# Computed values of ionisation energy and electron affinity for films with (110) faces

For 9 films with (110) faces, the ionisation energy and electron affinity given below were calculated with PW91, using Quantum ESPRESSO 7.5. Before these calculations, the structures had been relaxed with PBE.

| crystal | crystal structure | film | ionisation energy (eV) | electron affinity (eV) |
|---|---|---|---|---|
| NbN(110) | I4_1md | 7.2 Å | 2.837 | 2.72 |
| MgSiN2(110) | I-42d | 8.2 Å | 5.339 | 2.84 |
| LiZnP(110) | – | 14 Å, Li at the surface | 4.157 | 3.01 |
| Li5Zn7In2P7(110) | – | 14 Å, In at the surface | 3.917 | 3.09 |
| PbS(110) | rock salt | 4.3 Å | 4.858 | 3.11 |
| SiGe(110) | zinc blende | 11.9 Å, H-capped | 4.570 | 3.53 |
| GeSn(110) | zinc blende | 11.0 Å, H-capped | 4.533 | 4.27 |
| Cs2PtBr6(110) | – | 8 Å, Br at the surface | 6.411 | 4.75 |
| Cs2PtI2Br4(110) | – | 8 Å, I at the surface | 5.781 | 4.77 |

- A higher ionisation energy tends to accompany a larger electron affinity, though not in every case.
- Although MgSiN2(110) has a higher ionisation energy than GeSn(110) (5.339 eV and 4.533 eV), its electron affinity of 2.84 eV is smaller than the 4.27 eV of GeSn(110).
- The ionisation energy is highest for Cs2PtBr6(110), at 6.411 eV, and lowest for NbN(110), at 2.837 eV.